Listed below are 13 crystals that contain germanium together with their volume per atom, elastic constant C12, minimum optical phonon frequency and formation energy. All values were obtained from MACE-MPA-0 calculations performed in MACE.

```
crystal             volume per atom (Å³)  C12 (GPa)  min. optical phonon at Γ (cm⁻¹)  formation energy (eV/atom)
Hf4GeSn3 (P-43m)                    32.7       66.0                           −39.15                       0.625
Si5Ge2SnC4 (R3)                     14.6       91.7                            95.20                       0.251
Si6Ge5Sn (P3m1)                     22.7       46.0                            43.01                       0.048
NbSi4Ge2C3 (P3m1)                   14.0      106.4                            25.57                       0.032
Co2Si2Ge (I4/mmm)                   14.0      113.8                          −123.14                      −0.109
GeTe (R3m)                          28.6       20.5                           109.53                      −0.117
Pd2Si3Ge (Pn-3m)                    17.1      111.0                           −59.02                      −0.156
NiAuPd2Ge2 (P-6m2)                  15.3      178.6                           −74.54                      −0.181
Ni3PtGe4 (R3)                       13.9      115.6                            60.58                      −0.198
CoPdSiGe (P4mm)                     13.5      145.5                           122.96                      −0.282
Ni2SiGe (Pmm2)                      12.4      145.1                           117.21                      −0.299
Co3PdSi3Ge (R3)                     11.9      143.9                           111.91                      −0.422
GeCO4 (P4/nbm)                       8.2      199.2                            55.48                      −0.913
```

Of the crystals listed, GeCO4 has the highest elastic constant C12 (199.2 GPa) and GeTe the lowest (20.5 GPa). A higher formation energy goes, for most of the crystals, with a lower elastic constant C12.

One case that departs from this is Si5Ge2SnC4, whose formation energy of 0.251 eV/atom exceeds the −0.117 eV/atom of GeTe, while its elastic constant C12 of 91.7 GPa is higher than the 20.5 GPa of GeTe. Of the crystals listed, 3 contain tin. Their mean elastic constant C12 is 67.9 GPa, against 128.0 GPa for the remainder. The table reports imaginary phonon frequencies as negative values. A structure with one or more of these is not stable in the form listed.